This table gathers the surface energy, work function, density of states near the Fermi level and mean nearest-neighbour distance of 8 films that contain silicon, all computed at the r2SCAN+rVV10 level with the unnamed code.

```
crystal          crystal structure    film  surface energy (J/m²)  work function (eV)  DOS within 0.2 eV of the Fermi level (states/eV per atom)  mean nearest-neighbour distance (Å)
Co3Si(0001)               P6_3/mmc   5.9 Å                    2.7               5.044                                                      1.310                               2.3765
CoNi2Si6(100)                 Immm   7.6 Å                    1.8               5.043                                                      0.255                               2.3001
Ni3Si(311)              Cu3Au type   7.3 Å                    2.9               4.757                                                      0.888                               2.3206
HfTiSi2Ge2(110)               F222   6.4 Å                    1.8               4.755                                                      0.414                               2.5007
ZrNi2Si2(100)               I4/mmm  11.2 Å                    2.7               4.708                                                      0.704                               2.3438
Hf2TaSi2(100)               P4/mbm  16.9 Å                    3.1               4.061                                                      0.550                               2.5689
TiSi(010)                     Cmmm   4.2 Å                    1.3               3.694                                                      0.408                               2.6113
Th2SiGe(010)                Pmc2_1  17.6 Å                    1.7               3.449                                                      0.712                               2.8801
```

Of all the entries, Co3Si(0001) shows the largest work function and Th2SiGe(010) the smallest: 5.044 eV against 3.449 eV. Broadly speaking, mean nearest-neighbour distance and work function move in opposite directions in this table. One departure from the rule concerns Co3Si(0001) and Ni3Si(311). Although Co3Si(0001) has the larger mean nearest-neighbour distance (2.3765 Å, compared with 2.3206 Å), its work function of 5.044 eV is larger than the 4.757 eV of Ni3Si(311).